## Crystals that contain platinum, minimum optical phonon frequency, density, shear modulus and transverse speed of sound

The table gives minimum optical phonon frequency, density, shear modulus and transverse speed of sound for 13 crystals that contain platinum, calculated with SevenNet-l3i5 in SevenNet.

```
crystal     structure  min. optical phonon at Γ (cm⁻¹)  density (g/cm³)  shear modulus (GPa)  transverse speed of sound (km/s)
SrZnPt           Ima2                            59.16              8.5                 16.8                             1.405
PdPtSi             Pm                            43.85             12.4                 26.9                             1.470
CoPt3Ge4           Pm                            43.24             12.2                 29.2                             1.547
Fe3Pt2         P4/mmm                            24.18             13.7                 37.8                             1.661
NiPdPt2Si4         Pm                            37.60              9.6                 38.2                             1.999
Pt2Ru2SiGe        R3m                            51.74             12.0                 51.0                             2.061
Al3CoNiPt        P4mm                            60.72              8.5                 38.2                             2.122
CoPd2PtSi4         Pm                            53.23              8.4                 41.4                             2.219
CoCu2Pt           R3m                            59.39             12.4                 64.0                             2.269
MnFeNi3Pt3       P4mm                            67.16             13.7                 70.5                             2.269
Al2Cu2Pt          R3m                            74.51              8.9                 48.4                             2.336
CoNi2Pt          Pmmm                           106.01             12.6                 79.0                             2.501
FeCo2Pt          P2/m                           -31.15             12.1                 77.6                             2.530
```

Shear modulus ranges from 16.8 GPa for SrZnPt to 79.0 GPa for CoNi2Pt. Crystals with a higher shear modulus mostly have a higher transverse speed of sound as well.

Pt2Ru2SiGe and CoPd2PtSi4 go against this tendency. The shear modulus of Pt2Ru2SiGe is 51.0 GPa and that of CoPd2PtSi4 is 41.4 GPa, but the transverse speed of sound of Pt2Ru2SiGe, 2.061 km/s, is lower than that of CoPd2PtSi4, 2.219 km/s. For the 3 crystals that contain iron, the shear modulus averages 62.0 GPa. The remaining crystals average 43.3 GPa.

Phonon frequencies below zero in the table are imaginary ones. Their presence means the structure does not hold in this form.